### Computed volume per atom, density of states near the Fermi level and formation energy for a set of crystals that contain tantalum

Using the unnamed code, we computed the volume per atom, density of states near the Fermi level and formation energy of 15 crystals that contain tantalum at the r2SCAN level. The results are listed in the table. The mean atomic mass is determined by the composition and is therefore not an outcome of the calculations.

```
crystal,volume per atom (Å³),DOS within 0.2 eV of the Fermi level (states/eV per atom),mean atomic mass (u),formation energy (eV/atom)
TaWMoN3 (R3),10.3,0.478,84,-0.64
TiTaNb2N4 (P3m1),10.4,0.266,59,-1.44
TiTaNb2N4 (P4mm),10.4,0.435,59,-1.31
TaWCN (P-6m2),10.7,0.151,98,-0.62
ZrTaC2 (I4_1/amd),12.0,0.264,74,-0.93
TaAlCo2 (Heusler),13.0,0.206,81,-0.51
TaCu2 (P6/mmm),13.5,0.318,103,0.03
Ta5NbC3 (P31m),13.9,0.241,115,-0.71
Ta2AlC (R3m),14.3,0.304,100,-0.61
TaAlCu (Imma),14.3,0.484,90,-0.32
TaReMoP3 (P-6),14.7,0.333,93,-0.66
TaCuW2 (P4mm),15.4,0.395,153,0.16
TaNbAl6 (C2/m),15.7,0.122,54,-0.43
TaMo2 (P4/mmm),16.3,0.439,124,-0.16
Ta5W (Cmmm),17.6,1.063,181,-0.03
```

The formation energy and the volume per atom are positively correlated: where the formation energy is higher, the volume per atom is usually larger too. For TaAlCo2 and TaReMoP3 the trend is reversed: TaAlCo2 has the higher formation energy of the two (-0.51 eV/atom against -0.66 eV/atom), while its volume per atom is smaller (13.0 Å³ against 14.7 Å³).